The density, lattice parameter c and band gap shown here for 10 crystals of space group P-1 that contain fluorine are calculated values. VASP was used, with HSE06+D3 as the method.

```
crystal          density (g/cm³)    c (Å)  band gap (eV)
H2C10SO2F4                   1.9  10.9560            4.1
H2SeC10O2F4                  2.2  10.9202            4.0
SiH22C16Br6N2F2              2.2  10.9080            3.6
SnH22C16Br6N2F2              2.4  11.1070            3.4
H2C8SNF3                     1.8  15.8537            3.1
PH2C8SF3                     1.9  16.1290            2.3
PH2C8OF3                     1.8  15.7993            2.2
PbH22C16Br6N2F2              2.6  11.1509            2.1
PH2SeC8F3                    2.2  16.2325            2.1
AsH2C8SF3                    2.2  16.2886            1.8
```

For AsH2C8SF3, a lattice parameter c of 16.2886 Å is calculated, which is the largest in the table. The smallest lattice parameter c is that of SiH22C16Br6N2F2, 10.9080 Å. Band gap and lattice parameter c tend to run in opposite directions: where the band gap is larger, the lattice parameter c is mostly smaller. An exception is found for PH2C8SF3 and PbH22C16Br6N2F2: the band gap of PH2C8SF3 is larger (2.3 eV against 2.1 eV), yet its lattice parameter c is larger (16.1290 Å against 11.1509 Å). The tendency is also broken by H2C10SO2F4 and SiH22C16Br6N2F2. With 4.1 eV, the band gap of H2C10SO2F4 is larger than the 3.6 eV of SiH22C16Br6N2F2, whereas its lattice parameter c of 10.9560 Å is larger than the 10.9080 Å of SiH22C16Br6N2F2.

It should be kept in mind that some of these crystals exist only on paper. Calculations of this kind do not establish whether they can be made.